# Band gap, electron affinity and ionisation energy of films with (10-10) faces

The table lists the band gap, electron affinity and ionisation energy of 13 films with (10-10) faces, calculated with HSE06@PBE in GPAW. The crystal structures had been relaxed beforehand with PBEsol.

```
crystal      crystal structure             film  band gap (eV)  electron affinity (eV)  ionisation energy (eV)
MgTe(10-10)           wurtzite           11.9 Å          3.272                   3.067                   6.339
AlSb(10-10)           wurtzite            3.8 Å          2.481                   3.073                   5.554
MgO(10-10)            P6_3/mmc            9.1 Å          4.635                   1.929                   6.564
MgSe(10-10)           wurtzite           14.6 Å          3.553                   3.312                   6.865
GaAs(10-10)           wurtzite            3.5 Å          2.423                   3.239                   5.662
ZnS(10-10)              P6_3mc            4.4 Å          1.826                   3.833                   5.659
ZnSe(10-10)           wurtzite           10.4 Å          2.737                   3.576                   6.314
CdS(10-10)            wurtzite            3.6 Å          2.919                   3.439                   6.358
ZnTe(10-10)           wurtzite           14.8 Å          2.476                   3.117                   5.593
InP(10-10)            wurtzite           10.8 Å          1.687                   3.845                   5.532
GaF3(10-10)               R-3c            7.2 Å          5.909                   5.538                  11.447
SiGe(10-10)           wurtzite  6.8 Å, H-capped          1.712                   3.215                   4.927
BeO(10-10)            wurtzite            9.3 Å          7.311                   1.099                   8.410
```

As a tendency, a larger band gap goes with a higher ionisation energy. Compare AlSb(10-10) with GaAs(10-10): the band gap is 2.481 eV against 2.423 eV, so larger for AlSb(10-10), while the ionisation energy of AlSb(10-10) is lower, 5.554 eV against 5.662 eV. BeO(10-10) has the largest band gap (7.311 eV), while InP(10-10) has the smallest band gap (1.687 eV).